Calculations with HSEsol in VASP give the minimum direct gaps of the 9 crystals of space group P4/nmm listed in the table below. Before these calculations were made, the structures were relaxed with PBE, a different method. One column stands apart: the mean atomic mass is fixed by the formula and is not a result of the calculations.

```
crystal  mean atomic mass (u)  minimum direct gap (eV)
BaIF                       94                     5.00
MgPbO2                     66                     2.84
LaOF                       58                     6.42
CuBiSeO                    92                     1.12
RbCuTe                     92                     1.45
LaClO                      63                     5.67
LaZnSbO                    86                     0.61
MgSnO2                     44                     3.29
LaIO                       94                     4.75
```

If one sorts the table by minimum direct gap, the mean atomic mass shows no clear pattern along the list. The largest minimum direct gap in the table belongs to LaOF (6.42 eV), the smallest to LaZnSbO (0.61 eV).